The following table collects calculated degree of spin polarisation near the Fermi level and maximum atomic spin moment for 14 crystals of space group P4/mmm. We obtain them with r2SCAN in the unnamed plane-wave code. PBE provides the relaxed crystal structures that these calculations start from.

<table>
<tr><th>crystal</th><th>degree of spin polarisation (%)</th><th>max. spin moment of an atom (μB)</th></tr>
<tr><td>Ti2GaCuO6</td><td>66</td><td>0.155</td></tr>
<tr><td>Sr2ZrVO6</td><td>100</td><td>0.810</td></tr>
<tr><td>RbYV2O6</td><td>100</td><td>0.845</td></tr>
<tr><td>Sr2ZrRuO6</td><td>90</td><td>1.186</td></tr>
<tr><td>RbYCr2O6</td><td>100</td><td>1.721</td></tr>
<tr><td>CsYCr2O6</td><td>100</td><td>1.769</td></tr>
<tr><td>AlGaFe2</td><td>68</td><td>2.151</td></tr>
<tr><td>Fe5Co2Ni3</td><td>65</td><td>2.993</td></tr>
<tr><td>Mn6GaAuC2</td><td>23</td><td>3.013</td></tr>
<tr><td>Mn6InAuC2</td><td>12</td><td>3.042</td></tr>
<tr><td>FeCoNi2</td><td>59</td><td>3.071</td></tr>
<tr><td>Mn6AlAuC2</td><td>10</td><td>3.099</td></tr>
<tr><td>Fe5Co2Pd3</td><td>45</td><td>3.322</td></tr>
<tr><td>FeCoPd2</td><td>44</td><td>3.376</td></tr>
</table>

Steps down the group sometimes raise and sometimes lower the degree of spin polarisation near the Fermi level, as the series Mn6AlAuC2 10 %, Mn6GaAuC2 23 %, Mn6InAuC2 12 % shows. The maximum atomic spin moment and the degree of spin polarisation near the Fermi level tend to move in opposite directions: a larger maximum atomic spin moment usually comes with a lower degree of spin polarisation near the Fermi level. The tendency does not hold for CsYCr2O6 and Ti2GaCuO6. Although CsYCr2O6 has a larger maximum atomic spin moment (1.769 μB against 0.155 μB), its degree of spin polarisation near the Fermi level is higher than that of Ti2GaCuO6 (100 % against 66 %). Compare Fe5Co2Ni3 and Mn6InAuC2: the maximum atomic spin moment is 2.993 μB and 3.042 μB, nearly equal, while the degree of spin polarisation near the Fermi level is 65 % and 12 %. If we average over the 3 crystals that contain carbon, we obtain a degree of spin polarisation near the Fermi level of 15 %. The remaining crystals give 76 %.